# Net spin moment per atom and band gap for a set of crystals that contain selenium: calculated values

The table below lists the net spin moment per atom and band gap of 8 crystals that contain selenium, calculated with HSEsol in the unnamed plane-wave code. All calculations were performed on structures that had been relaxed beforehand with PBEsol. The mean atomic mass is obtained from the composition and does not depend on the calculations.

```
crystal    structure  mean atomic mass (u)  net moment per atom (μB)  band gap (eV)
Mn2TeSe         C222                 79.11                       0.0           2.27
MnSe            R-3m                 66.95                       0.0           2.14
VSe             Cmcm                 64.96                       0.0           2.11
VGaCu2Se4        I-4                 70.46                       0.2           1.69
Cr2CdSe4      spinel                 76.04                       0.9           1.24
CrNiSe2        P-3m1                 67.16                       0.5           0.00
NbV3Se8         C2/m                 73.12                       0.4           0.00
TaVSe5          P2/m                 89.54                       0.1           0.00
```

A larger band gap mostly goes together with a smaller net spin moment per atom in this table. Not every pair follows the trend, however. Cr2CdSe4 has a larger band gap than NbV3Se8, with 1.24 eV compared with 0.00 eV, but its net spin moment per atom of 0.9 μB is larger than the 0.4 μB of NbV3Se8.